Here we look at 9 crystals that contain silicon. For each one, the table gives the Debye temperature, Poisson's ratio and volume per atom as calculated with PET-OMat-S using UPET.

```
crystal         structure  elastic Debye temperature (K)  Poisson's ratio  volume per atom (Å³)
NiIrSiGe           Pmc2_1                          363.2            0.313                  14.0
HfTaSi3Ge              Cm                          360.0            0.290                  16.1
NaLaNi4Si2          P-6m2                          309.1            0.304                  17.4
Si2GeC3            P6_3mc                          933.6            0.167                  11.0
Si4GeSn              Pmma                          409.7            0.234                  23.2
Pd2Si        antifluorite                          272.9            0.396                  15.6
Si2Ge            I4_1/amd                          484.2            0.206                  21.4
LiCdAgSiSe4           I-4                          212.6            0.317                  25.5
NiMoSi2            Pmn2_1                          476.6            0.323                  12.8
```

As a general pattern, the Poisson's ratio tends to be lower where the Debye temperature is higher. Some crystals may not follow it. Exceptions do occur, such as NiMoSi2 compared with HfTaSi3Ge. With 476.6 K against 360.0 K, NiMoSi2 has the higher Debye temperature, but its Poisson's ratio (0.323) is higher than that of HfTaSi3Ge (0.290). Among these crystals, Pd2Si has the highest Poisson's ratio (0.396). The lowest value, 0.167, is found for Si2GeC3.

Keep in mind that these calculations say nothing about whether every crystal here can actually be made. Some are known only on paper.